We start with a table of 8 crystals of space group I4/mmm. Its columns show the density of states near the Fermi level and density, each calculated with the unnamed code at the r2SCAN+rVV10 level.

\begin{tabular}{lrr}
\hline
crystal & DOS within 0.2 eV of the Fermi level (states/eV per atom) & density (g/cm³) \\
\hline
MnCo5Ni2 & 0.565 & 8.837 \\
MnCo5Pd2 & 0.531 & 9.482 \\
YRh2Ge2 & 0.446 & 8.484 \\
YFe2Si2 & 0.760 & 5.826 \\
PrNi2Si2 & 0.731 & 6.770 \\
Cd3TeS2 & 0.098 & 6.441 \\
MnCo5Pt2 & 0.531 & 12.326 \\
LiCu2P2 & 0.183 & 4.654 \\
\hline
\end{tabular}

The highest density of states near the Fermi level in this table is that of YFe2Si2, 0.760 states/eV per atom, while the lowest is that of Cd3TeS2, 0.098 states/eV per atom. If you compare the density with the density of states near the Fermi level, you will not find any clear pattern here.